### Crystals that contain barium: net spin moment per atom and density

The table lists 8 crystals that contain barium. For each, it gives the net spin moment per atom and density. All values were calculated with PBE in SIESTA 5.4.2.

```
crystal              net moment per atom (μB)  density (g/cm³)
Ba3Ti2TaO9 (P4/mmm)                     0.010            6.855
Ba2TiRuO6 (Fm-3m)                       0.197            6.606
Ba2RuSnO6 (Fm-3m)                       0.244            6.865
BaRu2PbO6 (I-42m)                       0.377            8.178
Ba2FeSnO6 (Cmmm)                        0.386            6.532
BaSr2Ru3O9 (P4/mmm)                     0.386            6.597
Ba2FeSnO6 (Fm-3m)                       0.400            6.564
Ba2MnCrO6 (P4/mmm)                      0.500            6.424
```

Among these crystals, BaRu2PbO6 has the highest density. Ba2MnCrO6 has the lowest one. The net spin moment per atom and the density tend to move in opposite directions. A larger net spin moment per atom usually comes with a lower density. Not every pair fits. BaRu2PbO6 has the larger net spin moment per atom, 0.377 μB compared with 0.010 μB for Ba3Ti2TaO9. Its density, 8.178 g/cm³, is higher than the 6.855 g/cm³ of Ba3Ti2TaO9.